Gap between filled and empty levels and maximum atomic spin moment of point defects in crystals that contain nitrogen

Listed are 9 point defects in crystals that contain nitrogen with their gap between filled and empty levels and maximum atomic spin moment, all computed at the LDA level in CP2K.

```
crystal,crystal structure,defect,gap between filled and empty levels (eV),max. spin moment of an atom (μB)
GaN,zinc blende,12.5% Cr,0.00,2.8
AlN,zinc blende,"Co-doped, cell of 54 atoms",0.00,2.6
Ge3Sn3N8,Pm,6.25% C,0.22,0.7
Ga3AlN4,Cmm2,"Al vacancy, +1% biaxial strain in the (110) plane, cell of 31 atoms",0.26,0.7
Si5GeN8,I-4,"Si vacancy (site 2 of 2), cell of 55 atoms",0.27,0.6
NaNO3,R-3c,8.33% F,0.67,0.5
GaAlN2,P-4m2,"Ge-doped, cell of 32 atoms",0.00,0.5
BN,–,"Se-doped, sheet, cell of 32 atoms",0.26,0.2
Ti2BrN2Cl,R3m,"Ti vacancy (site 2 of 2), cell of 23 atoms",0.00,0.0
```

Of these crystals, GaN with 12.5% Cr has the largest maximum atomic spin moment, at 2.8 μB, and the Ti vacancy in Ti2BrN2Cl the smallest maximum atomic spin moment, at 0.0 μB. The maximum atomic spin moment shows no clear dependence on the gap between filled and empty levels in these data.